### Crystals that contain copper: volume per atom and density

We use the unnamed code to calculate, with PBE, the volume per atom and density of 10 crystals that contain copper. The table collects the results. The column of mean atomic mass needs no calculation. We read it off the formula.

```
crystal               mean atomic mass (u)  volume per atom (Å³)  density (g/cm³)
AlCu6 (P6_3/m)                        58.3                  12.2              7.9
Ni2Cu (P-62m)                         60.3                  11.2              8.9
Ni2Cu (antifluorite)                  60.3                  13.3              7.5
Ni2Cu3 (P6_3/mmc)                     61.6                  11.5              8.9
CuGe (CsCl type)                      68.1                  15.3              7.4
Cu3Sn2 (P-6m2)                        85.6                  19.7              7.2
Cu4W (P6/mmm)                         87.6                  20.9              7.0
Cu5AgOs2 (P1)                        100.8                  13.4             12.4
CuSn4 (I4/m)                         107.7                  24.6              7.3
CuPt6 (P6/mmm)                       176.3                  17.0             17.2
```

On the whole, the crystals with the larger volume per atom also have the higher mean atomic mass. The tendency fails for Cu3Sn2 against Cu5AgOs2: the volume per atom of Cu3Sn2 is larger (19.7 Å³ versus 13.4 Å³), and still its mean atomic mass is lower (85.6 u versus 100.8 u). CuSn4 has the largest volume per atom in the table, 24.6 Å³, and Ni2Cu (P-62m) has the smallest volume per atom, 11.2 Å³.